Computed density, Poisson's ratio and transverse speed of sound for crystals that contain scandium

For 13 crystals that contain scandium, the density, Poisson's ratio and transverse speed of sound were computed with PET-MAD-S 1.6+D3(BJ) in UPET, and the results appear in the table. The column of mean atomic masses derived from the formulas, not from the calculations.

| crystal | density (g/cm³) | Poisson's ratio | mean atomic mass (u) | transverse speed of sound (km/s) |
|---|---|---|---|---|
| ScInO3 (R32) | 5.69 | 0.3142 | 42 | 3.69 |
| Y6ScAlN8 (C2/m) | 5.57 | 0.2274 | 45 | 4.43 |
| YScGaN3 (Pmmm) | 5.74 | 0.2741 | 41 | 4.18 |
| Sc5GaN6 (C2/m) | 4.82 | 0.2064 | 32 | 5.62 |
| Sc5AlIn2N8 (P2) | 5.53 | 0.2185 | 37 | 5.09 |
| Sc2AlIn3N6 (Cm) | 5.33 | 0.3301 | 45 | 3.29 |
| Sc2Al2GaN5 (C2/m) | 4.91 | 0.2021 | 28 | 5.94 |
| Sc2GaN3 (P-3m1) | 5.31 | 0.2573 | 34 | 4.96 |
| ScN (P6_3/mmc) | 3.72 | 0.3159 | 29 | 4.25 |
| YSc5N6 (C2/m) | 4.71 | 0.1696 | 33 | 5.84 |
| ScInN2 (Pna2_1) | 5.27 | 0.3458 | 47 | 2.96 |
| Y2ScInN4 (R3m) | 6.22 | 0.2365 | 49 | 4.18 |
| ScInN2 (R3m) | 5.22 | 0.3449 | 47 | 3.03 |

Where the transverse speed of sound was higher, the Poisson's ratio was usually lower. A counterexample came from ScN and YScGaN3: with 4.25 km/s the transverse speed of sound of ScN was higher than the 4.18 km/s of YScGaN3, but its Poisson's ratio of 0.3159 was higher than 0.2741. For the 6 crystals that contain indium, the average transverse speed of sound was 3.71 km/s. The remaining crystals averaged 5.03 km/s.